For 10 crystals of four elements, the formation energy and volume per atom were calculated with PBE+D3(BJ) using VASP, and the results are collected below. Keep in mind that the mean atomic mass comes straight from the formula, not from the calculations. These results do not settle whether each crystal can be made in practice, and some of the crystals are purely hypothetical.

```json
[
  {"crystal": "NbW3Se3S5", "structure": "Pm", "formation energy (eV/atom)": -0.8492, "volume per atom (Å³)": 18.6, "mean atomic mass (u)": 86.80},
  {"crystal": "Mo4Te3SeS4", "structure": "Cm", "formation energy (eV/atom)": -0.6445, "volume per atom (Å³)": 20.1, "mean atomic mass (u)": 81.15},
  {"crystal": "Ba2CdSnH8", "structure": "P4mm", "formation energy (eV/atom)": -0.1496, "volume per atom (Å³)": 14.5, "mean atomic mass (u)": 42.82},
  {"crystal": "ZrHfBr6Cl2", "structure": "P1", "formation energy (eV/atom)": -1.7123, "volume per atom (Å³)": 31.2, "mean atomic mass (u)": 82.00},
  {"crystal": "AlB5P3N3", "structure": "Cm", "formation energy (eV/atom)": -0.3618, "volume per atom (Å³)": 11.8, "mean atomic mass (u)": 18.00},
  {"crystal": "Ta2W2Se7S", "structure": "Pm", "formation energy (eV/atom)": -0.7119, "volume per atom (Å³)": 20.3, "mean atomic mass (u)": 109.54},
  {"crystal": "TiHgBi2O6", "structure": "P4mm", "formation energy (eV/atom)": -1.5755, "volume per atom (Å³)": 15.3, "mean atomic mass (u)": 76.24},
  {"crystal": "Al3In3Sb2N4", "structure": "P3m1", "formation energy (eV/atom)": -0.5382, "volume per atom (Å³)": 16.9, "mean atomic mass (u)": 60.41},
  {"crystal": "NbBi2SbF2", "structure": "P-6m2", "formation energy (eV/atom)": -0.7237, "volume per atom (Å³)": 20.5, "mean atomic mass (u)": 111.77},
  {"crystal": "Ta2Mo2TeSe7", "structure": "Pm", "formation energy (eV/atom)": -0.6564, "volume per atom (Å³)": 21.1, "mean atomic mass (u)": 102.85}
]
```

The mean atomic mass mostly rises along with the volume per atom. It does not hold for ZrHfBr6Cl2 and Ta2W2Se7S. Here the crystal with the larger volume per atom, ZrHfBr6Cl2 (31.2 Å³ against 20.3 Å³), is also the one whose mean atomic mass is lower (82.00 u against 109.54 u). The volume per atom ranges from 11.8 Å³ for AlB5P3N3 up to 31.2 Å³ for ZrHfBr6Cl2.